## A look at minimum optical phonon frequency, elastic constant C33, shear modulus and longitudinal speed of sound in crystals that contain sulfur

Using UPET and PET-OMAD-S, we calculated the minimum optical phonon frequency, elastic constant C33, shear modulus and longitudinal speed of sound for 11 crystals that contain sulfur, and the table shows the results.

| crystal | structure | min. optical phonon at Γ (cm⁻¹) | C33 (GPa) | shear modulus (GPa) | longitudinal speed of sound (km/s) |
|---|---|---|---|---|---|
| CdHgTeS | R3m | 20 | 81 | 12.69 | 3.08 |
| Hg2TeS | R3m | 15 | 81 | 11.85 | 2.82 |
| ZnPb2Te2S | P-3m1 | 36 | 85 | 21.53 | 3.18 |
| GaCu2BS4 | I-4 | 85 | 140 | 45.68 | 6.05 |
| GaInS3 | P6_3/mmc | -142 | 130 | 25.06 | 4.96 |
| Zn2CdHg3Se3S3 | P31m | 32 | 101 | 18.17 | 3.53 |
| Ge2SeS | R-3m | -86 | 91 | 35.04 | 4.63 |
| K3SbS3 | R3c | 57 | 15 | 10.39 | 3.31 |
| InMo3S3 | P6_3/m | 43 | 291 | 27.57 | 3.49 |
| TaBiS2 | R-3m | -95 | 97 | 34.64 | 3.81 |
| ZnCd3Hg2Se5S | P3m1 | 17 | 94 | 14.98 | 3.39 |

Of all the crystals here, GaCu2BS4 has the highest longitudinal speed of sound (6.05 km/s) and Hg2TeS the lowest (2.82 km/s). Crystals with a higher longitudinal speed of sound tend to have a higher shear modulus as well, though not in every case.

Compare GaInS3 with TaBiS2. GaInS3 has a higher longitudinal speed of sound, 4.96 km/s against 3.81 km/s, and still its shear modulus, at 25.06 GPa, is lower than that of TaBiS2, at 34.64 GPa. Split the table in two. The 3 crystals that contain tellurium average 3.03 km/s in longitudinal speed of sound, the others 4.15 km/s.

A quick word on reading the table: a negative number in the phonon frequency column stands for an imaginary frequency. That means the structure is not stable in the form shown here.